### Computed maximum shift of a host atom, defect formation energy and outward shift of the neighbours of nitrogen vacancies

Listed below are 7 nitrogen vacancies together with their maximum shift of a host atom, defect formation energy and outward shift of the neighbours. The values come from MACE-MPA-0 calculations performed in MACE.

```
crystal     crystal structure                                     defect  max. shift of a host atom (Å)  defect formation energy (eV)  mean outward shift of neighbours (Å)
Ti5CN4                   R-3m  N vacancy (site 1 of 2), cell of 39 atoms                          0.072                         2.928                                  0.06
TiNbCN                    R3m                N vacancy, cell of 27 atoms                          0.105                         1.962                                  0.07
Ge2SiN4                P2_1/m  N vacancy (site 4 of 4), cell of 27 atoms                          0.119                         2.123                                 -0.11
GaIn3N4                  P3m1  N vacancy (site 2 of 4), cell of 31 atoms                          0.133                         1.119                                 -0.12
Y3Sc2AlN6                P3m1  N vacancy (site 5 of 6), cell of 35 atoms                          0.166                         3.015                                  0.13
CrN                 rock salt                N vacancy, cell of 31 atoms                          0.253                        -0.911                                 -0.25
Al2Ga3InN6                 Cm  N vacancy (site 5 of 6), cell of 35 atoms                          0.364                         2.930                                 -0.07
```

Of all entries, the N vacancy in Y3Sc2AlN6 shows the largest outward shift of the neighbours (0.13 Å). At the other end stands the N vacancy in CrN, with -0.25 Å. The defect formation energies and outward shifts of the neighbours broadly follow each other: where the defect formation energy is higher, the outward shift of the neighbours is mostly larger too. The trend does not hold for the N vacancy in Al2Ga3InN6 and the N vacancy in TiNbCN. Although the defect formation energy of the N vacancy in Al2Ga3InN6 is higher (2.930 eV compared with 1.962 eV), its outward shift of the neighbours of -0.07 Å is smaller than the 0.07 Å of the N vacancy in TiNbCN.